For 9 crystals that contain niobium, the table gives the formation energy, volume per atom and elastic constant C11 as we calculate them with PET-OMAD-S, using UPET.

| crystal | structure | formation energy (eV/atom) | volume per atom (Å³) | C11 (GPa) |
|---|---|---|---|---|
| NbWMo2 | F-43m | −0.055 | 15.90 | 390.2 |
| Ta2NbMoC2 | P3m1 | −0.509 | 13.28 | 417.2 |
| TaNbN | P3m1 | −0.968 | 13.24 | 381.6 |
| HfNb3N4 | P-6m2 | −1.469 | 10.66 | 477.7 |
| TaNbCu6Se8 | P-42m | −0.485 | 21.84 | 75.4 |
| NbMo2 | CdI2 type | −0.071 | 15.96 | 321.0 |
| NbAlN | P4/nmm | −0.697 | 13.01 | 366.4 |
| TaNbP2 | P-6 | −0.434 | 17.54 | 170.7 |
| Nb3CN | R3m | −0.832 | 12.47 | 378.2 |

HfNb3N4 has the highest elastic constant C11 in the table, 477.7 GPa, and TaNbCu6Se8 has the lowest elastic constant C11, 75.4 GPa. We see elastic constant C11 and volume per atom move in opposite directions in most rows: a crystal with a higher elastic constant C11 usually has a smaller volume per atom. The tendency does not hold for NbWMo2 and NbAlN. Although NbWMo2 has the higher elastic constant C11 of the two, 390.2 GPa against 366.4 GPa, its volume per atom of 15.90 Å³ is larger than the 13.01 Å³ of NbAlN. A second exception involves Ta2NbMoC2 and Nb3CN: Ta2NbMoC2 has the higher elastic constant C11 (417.2 GPa against 378.2 GPa), yet its volume per atom is larger than that of Nb3CN (13.28 Å³ against 12.47 Å³). The 4 crystals that contain nitrogen have a mean elastic constant C11 of 401.0 GPa, the others one of 274.9 GPa.